The table below holds calculated values of work function, band gap and surface energy for 7 films that contain barium. All of them come from PBEsol runs in Quantum ESPRESSO.

| crystal | crystal structure | film | work function (eV) | band gap (eV) | surface energy (J/m²) |
|---|---|---|---|---|---|
| BaCoNiAs2(100) | I-4m2 | 4.0 Å | 4.33 | 0.000 | 0.91 |
| BaCo2As2(101) | I4/mmm | 3.7 Å | 4.23 | 0.000 | 1.12 |
| BaIn2SiGe(100) | I4mm | 6.9 Å | 3.75 | 0.000 | 0.54 |
| BaSi2(11-20) | P6/mmm | 4.1 Å | 3.34 | 0.000 | 0.67 |
| Ba2Ni5Ge4(100) | C2/m | 10.8 Å | 3.03 | 0.000 | 1.08 |
| BaHg(110) | CsCl type | 14.4 Å | 2.57 | 0.000 | 0.50 |
| BaHfO2(11-20) | R3m | 7.3 Å | 2.30 | 0.000 | 0.16 |

The surface energy peaks at 1.12 J/m² for BaCo2As2(101) and bottoms out at 0.16 J/m² for BaHfO2(11-20). In most pairs of crystals, the one with the larger work function also has the higher surface energy. BaIn2SiGe(100) breaks the pattern relative to Ba2Ni5Ge4(100). Its work function is larger (3.75 eV against 3.03 eV), and still its surface energy is lower (0.54 J/m² against 1.08 J/m²).